### The density and mean nearest-neighbour distance of crystals of three elements

We look at the density and mean nearest-neighbour distance of 11 crystals of three elements. The numbers are calculated, not measured. The method is PET-OMat-S, and the program is UPET 0.3.1.

```
crystal   structure  density (g/cm³)  mean nearest-neighbour distance (Å)
Ba2HfO4      I4/mmm              7.2                                 2.27
TiNbO4       I4_1md              4.9                                 2.00
NaLiSi2        C2/c              1.4                                 2.51
Mg4As2Se      P-6m2              2.8                                 2.56
NaVS2          R-3m              3.1                                 2.56
TiAl2W         Pmmm              7.6                                 2.71
NiPtGe        I-4m2             11.7                                 2.48
MgZn2O3      Cmc2_1              4.6                                 2.00
Ge4Sn5C        Imm2              5.6                                 2.50
TaSO           Cmmm              8.1                                 2.19
In4As3P       P-43m              5.1                                 2.63
```

The density does not follow the mean nearest-neighbour distance in any clear way. Neither rises nor falls with the other. The density is highest for NiPtGe (11.7 g/cm³). It is lowest for NaLiSi2 (1.4 g/cm³).